The following table gives maximum zone-centre phonon frequencies without LO shift for 10 crystals that contain nitrogen, as calculated by UPET at the PET-OMAD-S level. The mean atomic mass is not a calculated result. It follows from the chemical formula.

```
crystal    structure  max. phonon at Γ, no LO shift (cm⁻¹)  mean atomic mass (u)
Y5GaN6         P-6m2                                   712                 49.86
YGaN2             Cm                                   692                 46.66
Ga3BiN2        I-4m2                                   636                 74.36
NaCSN            R3m                                  2049                 20.27
Zr2Nb3CN4       Immm                                   646                 52.92
TiMo3CN         Imm2                                   686                 60.29
Ga5Sb4N       P4/mmm                                   646                 84.97
V3In3N8           Pm                                   941                 43.52
YGaInN3         Imm2                                   563                 52.58
TaNbN2            Pc                                   551                 75.47
```

A higher mean atomic mass mostly goes with a lower maximum zone-centre phonon frequency without LO shift. The tendency does not hold for Ga5Sb4N compared with YGaInN3. Although Ga5Sb4N has the higher mean atomic mass (84.97 u, against 52.58 u for YGaInN3), its maximum zone-centre phonon frequency without LO shift of 646 cm⁻¹ is higher than the 563 cm⁻¹ of YGaInN3. The largest value of maximum zone-centre phonon frequency without LO shift belongs to NaCSN (2049 cm⁻¹), the smallest to TaNbN2 (551 cm⁻¹). The 3 crystals that contain carbon have a mean maximum zone-centre phonon frequency without LO shift of 1127 cm⁻¹. For the others, the mean is 677 cm⁻¹.